### Computed minimum direct gaps for crystals of four elements

This table contains minimum direct gaps of 11 crystals of four elements, computed at the BLYP level with Quantum ESPRESSO 7.5. Before these calculations, the structures were relaxed with r2SCAN. The mean atomic mass is not a calculated result. It follows directly from the chemical formula.

| crystal | structure | mean atomic mass (u) | minimum direct gap (eV) |
|---|---|---|---|
| CuBiSeO | P4/nmm | 91.87 | 0.36 |
| Al2Ga2SbAs3 | Pm | 67.49 | 0.60 |
| Al2Ga2SbP3 | Pm | 51.01 | 0.78 |
| K2PtI3Br | Amm2 | 104.84 | 1.12 |
| Zn5TeSeS3 | Imm2 | 62.97 | 1.13 |
| CsGeBr2Cl | Cm | 80.16 | 1.48 |
| Y2ScGaN4 | R-3m | 43.56 | 1.51 |
| ScNbPb2O6 | P4/mmm | 64.83 | 1.55 |
| K2GeSnCl6 | Pm | 48.22 | 3.24 |
| BaSrZr2O6 | P4/mmm | 50.34 | 3.62 |
| BaHfSi3O9 | P-6c2 | 38.86 | 5.10 |

The minimum direct gap ranges from 0.36 eV for CuBiSeO to 5.10 eV for BaHfSi3O9. Where the minimum direct gap is larger, the mean atomic mass is usually lower.

Not all crystals follow this pattern. For CsGeBr2Cl, the minimum direct gap is 1.48 eV and thus larger than the 0.78 eV of Al2Ga2SbP3, while the mean atomic mass of CsGeBr2Cl (80.16 u) is higher than that of Al2Ga2SbP3 (51.01 u). The crystals K2PtI3Br and Zn5TeSeS3 have nearly the same minimum direct gap (1.12 eV and 1.13 eV) but clearly different values of mean atomic mass (104.84 u and 62.97 u).